## Calculated density and band gap for crystals of space group P3m1

The following table gives calculated values of density and band gap for 8 crystals of space group P3m1. All calculations used PBE and were run in SIESTA 5.4.2.

```
crystal      density (g/cm³)  band gap (eV)
Zr2HfCN2                 9.0           0.00
CdHg3Se2S2               7.0           0.00
AlNiCu                   6.6           0.00
CdCu3Se2S2               5.1           0.00
Mg2Zn3Hg3S8              4.8           0.56
Al4Ga2As5P               3.8           0.94
CaZnO2                   3.8           1.74
BaBeS2                   3.3           1.44
```

In general, the higher the density, the smaller the band gap, although the trend is not strict. Compare CaZnO2 and BaBeS2: the density is 3.8 g/cm³ for CaZnO2 and 3.3 g/cm³ for BaBeS2, so CaZnO2 has the higher density. Its band gap, however, is larger: 1.74 eV against 1.44 eV.